With r2SCAN in GPAW, the effective hole mass and formation energy were calculated for 7 crystals that contain tin, and the table collects the results. The mean atomic mass comes from the formula, not from the calculations.

| crystal | hole mass (mₑ) | formation energy (eV/atom) | mean atomic mass (u) |
|---|---|---|---|
| CsKSn4Cl10 (I422) | 1.72 | -1.4555 | 62.6 |
| HfSn3O8 (Pmmm) | 1.56 | -2.3507 | 55.2 |
| Si2GeSnO8 (Imm2) | 1.37 | -2.2283 | 31.3 |
| Na2SrSnS4 (I-42m) | 1.29 | -1.3641 | 47.6 |
| Ti2SnPb3O9 (Cm) | 0.66 | -2.2023 | 65.3 |
| Si4SnC5 (Imm2) | 0.58 | -0.0617 | 29.1 |
| Zn2GeSnN4 (Pc) | 0.38 | -0.2105 | 47.3 |

As a tendency, crystals whose effective hole mass is larger have a lower formation energy. The tendency does not hold for CsKSn4Cl10 and Si2GeSnO8: the effective hole mass of CsKSn4Cl10 is larger (1.72 mₑ against 1.37 mₑ), but its formation energy, -1.4555 eV/atom, is higher than that of Si2GeSnO8, -2.2283 eV/atom. A mean formation energy of -2.2604 eV/atom holds for the 3 crystals that contain oxygen, and one of -0.7730 eV/atom for the others.

Some of these crystals exist only on paper, and calculations of this kind cannot show whether all of them can be made.